Change in volume per atom and distance to the site's neighbours of point defects in crystals that contain gallium

Calculations with PET-MAD-S 1.6 in UPET 0.3.1 were performed for 16 point defects in crystals that contain gallium, and the resulting change in volume per atom and distance to the site's neighbours are collected in the table below.

| crystal | crystal structure | defect | change in volume (%) | mean distance to neighbours (Å) |
|---|---|---|---|---|
| GaIn2Sb2As | P3m1 | Si-doped, cell of 36 atoms | -1.6 | 2.5122 |
| Sc2Al3GaN6 | Amm2 | O-doped, cell of 24 atoms | 0.8 | 2.2011 |
| Al2GaIn3Sb3As3 | Cm | 16.7% Ge | -1.2 | 2.5837 |
| Al3GaBiSb3 | Pmm2 | Si-doped, cell of 32 atoms | -0.4 | 2.6497 |
| Lu2Ga8Co | P4/mmm | 12.5% Al | 0.0 | 2.4643 |
| AlGaSbP | R3m | As-doped, cell of 28 atoms | 0.8 | 2.5221 |
| AlGaAsP | Pmm2 | Hg-doped, cell of 32 atoms | 1.2 | 2.5417 |
| RbGaSbH | P3m1 | Te-doped, cell of 36 atoms | 0.6 | 2.8005 |
| GaAlN2 | Pmn2_1 | Sn-doped, cell of 32 atoms | 1.8 | 2.0444 |
| Ga3AlN4 | P-43m | B-doped, cell of 32 atoms | -3.2 | 1.6519 |
| GaInBiAs | Pmm2 | 25% Sn | 1.4 | 2.8046 |
| Sc3GaN4 | R-3m | S-doped, cell of 32 atoms | 3.8 | 2.3831 |
| AlGa3SbAs3 | Pm | Cd-doped, cell of 32 atoms | 1.0 | 2.6199 |
| GaAgSe2 | I-42d | Hg-doped, cell of 32 atoms | 1.5 | 2.6414 |
| GaSb | Cmc2_1 | 25% Sn, −1% biaxial strain in the (10-10) plane | 0.0 | 2.6329 |
| Ga3SbAs2 | P3m1 | S-doped, cell of 36 atoms | -1.3 | 2.5059 |

The distance to the site's neighbours and the change in volume per atom do not appear to be related in any clear way here. S-doped Sc3GaN4 is found to have the largest change in volume per atom in the table (3.8 %), while B-doped Ga3AlN4 has the smallest (-3.2 %).